## Chlorine-doped crystals: change in volume per atom, substitution energy and distance to the site's neighbours

We report the change in volume per atom, substitution energy and distance to the site's neighbours of 10 chlorine-doped crystals. The values were obtained from PET-OMat-S calculations in UPET.

| crystal | crystal structure | defect | change in volume (%) | substitution energy (eV) | mean distance to neighbours (Å) |
|---|---|---|---|---|---|
| Al2S3 | Cc | Cl-doped, cell of 30 atoms | −0.4 | −0.1 | 2.30 |
| Mg2Zn2BeS5 | R3m | Cl-doped, cell of 40 atoms | 0.2 | 0.7 | 2.50 |
| MnCdSe2 | Cm | Cl-doped, cell of 32 atoms | 0.4 | −0.3 | 2.81 |
| Mg2GaCuSe4 | I-42m | Cl-doped, cell of 40 atoms | 0.9 | −0.1 | 2.80 |
| CoSbS | P2_13 | Cl-doped, cell of 24 atoms | 1.1 | 0.6 | 2.49 |
| CdCu2GeS4 | Pmn2_1 | Cl-doped, cell of 32 atoms | 1.9 | 0.3 | 2.60 |
| Cd3Hg3Te4Se2 | Cm | Cl-doped, cell of 24 atoms | 2.3 | −0.5 | 3.09 |
| K2S | antifluorite | Cl-doped, cell of 24 atoms | 2.6 | −0.2 | 3.41 |
| SiC | wurtzite | Cl-doped, cell of 36 atoms | 2.7 | 5.7 | 2.33 |
| Ag2HgGeTe3S | Cm | Cl-doped, cell of 32 atoms | 3.1 | −0.6 | 3.09 |

There is a tendency for the distance to the site's neighbours to be smaller where the substitution energy is higher. The tendency does not hold for Cl-doped Mg2Zn2BeS5 and Cl-doped Al2S3. Although Cl-doped Mg2Zn2BeS5 has a higher substitution energy, 0.7 eV compared with −0.1 eV, its distance to the site's neighbours of 2.50 Å is larger than the 2.30 Å of Cl-doped Al2S3. The highest substitution energy in the table belongs to Cl-doped SiC, at 5.7 eV, and the lowest substitution energy to Cl-doped Ag2HgGeTe3S, at −0.6 eV.

Each defect is neutral. The reported energies correspond to exchange of atoms with the pure elements.